For 6 crystals of four elements I calculated the formation energy, Debye temperature, Poisson's ratio and density with MACE-MPA-0, using MACE. The results are in the table.

```
crystal,structure,formation energy (eV/atom),elastic Debye temperature (K),Poisson's ratio,density (g/cm³)
BaSrSb2O6,Cm,-2.17,327,0.3530,6.1
ZrHfSn2O8,P-4m2,-2.65,317,0.4028,6.1
Pb8TeSe6S,P2/m,-0.54,176,0.2861,7.8
TiSiN2O,Cm,-1.77,605,0.2569,3.0
Ca2SiGeO6,Fm-3m,-2.63,835,0.1932,4.6
YAl2GaO6,R3,-2.91,616,0.2985,5.0
```

Of all entries, Ca2SiGeO6 comes out with the highest Debye temperature (835 K). The lowest Debye temperature is that of Pb8TeSe6S, at 176 K. Sorting by density roughly reverses the order by Debye temperature, since higher densities tend to come with lower Debye temperatures. Ca2SiGeO6 and TiSiN2O go against this. Ca2SiGeO6 has the higher density of the two, 4.6 g/cm³ compared with 3.0 g/cm³, but its Debye temperature, 835 K, is higher than the 605 K of TiSiN2O.